Here the calculated formation energy and lattice parameter c are shown for 14 crystals with the wurtzite structure. The values come from PBEsol calculations carried out in Quantum ESPRESSO.

| crystal | formation energy (eV/atom) | c (Å) |
|---|---|---|
| BSb | 0.3646 | 6.0717 |
| BN | -1.3671 | 4.2053 |
| BeTe | -0.3548 | 6.5194 |
| LiI | -1.3716 | 7.2649 |
| BeO | -2.8339 | 4.3757 |
| HgSe | -0.2026 | 7.0943 |
| CdSe | -0.5556 | 7.0302 |
| ZnTe | -0.3847 | 7.0439 |
| NbN | -0.9183 | 5.9678 |
| CdTe | -0.3653 | 7.5310 |
| HgTe | -0.1145 | 7.5639 |
| GeC | 0.3684 | 5.2957 |
| InN | -0.0434 | 5.7035 |
| SiGe | 0.0293 | 6.4385 |

There is no clear connection here between the lattice parameter c and the formation energy. Although BSb and NbN are close in lattice parameter c (6.0717 Å and 5.9678 Å), their formation energy is clearly not the same, at 0.3646 eV/atom for BSb and -0.9183 eV/atom for NbN.